The table below lists the distance to the site's neighbours and change in volume per atom of 10 point defects in crystals that contain nitrogen, as calculated with SevenNet-0 in SevenNet.

| crystal | crystal structure | defect | mean distance to neighbours (Å) | change in volume (%) |
|---|---|---|---|---|
| Zr2InN | P6_3/mmc | Pb-doped, cell of 32 atoms | 3.23 | 0.211 |
| ZrN | rock salt | 12.5% Ru | 2.46 | 0.678 |
| Al2Ga3P4N | R3m | 6.25% S | 2.41 | −0.407 |
| Zr3HfN4 | P-6m2 | B-doped, cell of 32 atoms | 2.34 | 1.125 |
| Sc3AlN4 | Pmmm | O-doped, +0.75% biaxial strain in the (100) plane, cell of 32 atoms | 2.25 | −0.350 |
| Hf2Ti2VN5 | I4mm | 20% C | 2.21 | 1.370 |
| CrMoN2 | P6_3/mmc | 12.5% Ti | 2.13 | −0.476 |
| ScAlN2 | P3m1 | C-doped, cell of 36 atoms | 2.06 | 1.029 |
| Si3N4 | P6_3/m | B-doped, cell of 28 atoms | 1.62 | −2.845 |
| TiPN3 | Amm2 | O-doped, cell of 30 atoms | 1.56 | 0.272 |

The largest change in volume per atom in the table belongs to Hf2Ti2VN5 with 20% C (1.370 %). The smallest belongs to B-doped Si3N4 (−2.845 %). The values of distance to the site's neighbours do not follow those of change in volume per atom in any recognizable pattern here.